# Change in volume per atom and distance to the site's neighbours in point defects in crystals that contain titanium, calculated values

PBE calculations in CP2K supply the change in volume per atom and distance to the site's neighbours for the 15 point defects in crystals that contain titanium of this table.

```
crystal     crystal structure                                            defect  change in volume (%)  mean distance to neighbours (Å)
BaTiO3                   Amm2                                            25% Ni                 −2.26                           1.9172
HfTi3N4                P4/mmm                                           6.25% C                  0.32                           2.1088
Ti4NbN5                  R-3m                                             20% O                  0.97                           2.2179
Ti2Ta3C5                 C2/m                                          16.7% Nb                  0.16                           2.2251
HfTi3AlN3               P-3m1                                           5.56% O                  0.11                           2.2312
Ba3ZrTi2O9               Amm2                                           5.56% P                  4.98                           2.4143
Ti4TeS3                 P-6m2                                             25% W                 −1.27                           2.4407
Ti2CuS4                spinel                                          12.5% As                  1.99                           2.4893
TiZnIr2               Heusler                                             25% W                  1.17                           2.6584
TiPdSi2                P2_1/m                                            25% Nb                  0.45                           2.6734
Ti2PBr                  P-6m2  11.1% Se, +2% biaxial strain in the (0001) plane                 −1.13                           2.6943
Ti2PtIrSi4                 Pm                                            25% Sc                  2.20                           2.6995
Ti6SeS5                 P-6m2                                             5% Te                  2.28                           2.7169
HfTiSi2Ge2               F222                                             25% W                 −2.38                           2.7549
Sr2TiTaO6              P4/mmm                        Na-doped, cell of 40 atoms                 −0.78                           2.8580
```

Ba3ZrTi2O9 with 5.56% P has the largest change in volume per atom in the table (4.98 %). The smallest belongs to HfTiSi2Ge2 with 25% W (−2.38 %). Sorting the table by distance to the site's neighbours leaves the change in volume per atom without a clear pattern. The distance to the site's neighbours hardly separates Ba3ZrTi2O9 with 5.56% P from Ti4TeS3 with 25% W (2.4143 Å against 2.4407 Å), while the change in volume per atom does (4.98 % against −1.27 %).